Calculated values of distance to the site's neighbours, density of states near the Fermi level and change in volume per atom are reported here for 15 point defects in crystals that contain boron. All calculations used r2SCAN+rVV10 as implemented in the unnamed code.

| crystal | crystal structure | defect | mean distance to neighbours (Å) | DOS within 0.4 eV of the Fermi level (states/eV per atom) | change in volume (%) |
|---|---|---|---|---|---|
| NiB | Cmcm | 12.5% Cu | 2.1914 | 0.31 | 1.4 |
| Al4B4AsN7 | Pm | 14.3% C | 1.5057 | 0.03 | 1.1 |
| YB4 | P4/mbm | Ca-doped, cell of 40 atoms | 2.8206 | 0.12 | 0.3 |
| AlBP2 | C2/m | S-doped, cell of 48 atoms | 2.2794 | 0.08 | 0.3 |
| Mo5SiB2 | I4/mcm | 5% Cr | 2.3383 | 0.60 | -1.1 |
| MgB2 | P6/mmm | C-doped, cell of 72 atoms | 1.6894 | 0.21 | -0.5 |
| Ni2B | I4/mcm | C-doped, cell of 24 atoms | 2.1100 | 0.61 | -0.1 |
| Fe2B | I4/mcm | C-doped, cell of 24 atoms | 2.1647 | 0.46 | -0.3 |
| Fe5SiB2 | I4/mcm | Al-doped, cell of 32 atoms | 2.3188 | 0.54 | 3.2 |
| VB2 | P6/mmm | Ti-doped, cell of 24 atoms | 2.3072 | 0.36 | 1.2 |
| Co2B | I4/mcm | Al-doped, cell of 24 atoms | 2.2507 | 0.69 | 4.6 |
| Ru2B3 | P6_3/mmc | Ni-doped, cell of 40 atoms | 2.1284 | 0.22 | -0.6 |
| ThNi2B2C | I4/mmm | Co-doped, cell of 30 atoms | 2.0612 | 0.49 | -0.2 |
| ThCr2B6 | Immm | 8.33% F | 2.0825 | 0.42 | 4.0 |
| WB2 | P6_3/mmc | Mn-doped, cell of 48 atoms | 2.2969 | 0.26 | -0.9 |

Of all entries, Al-doped Co2B shows the highest density of states near the Fermi level (0.69 states/eV per atom) and Al4B4AsN7 with 14.3% C the lowest (0.03 states/eV per atom). Sorting the entries by density of states near the Fermi level does not produce any clear trend in distance to the site's neighbours.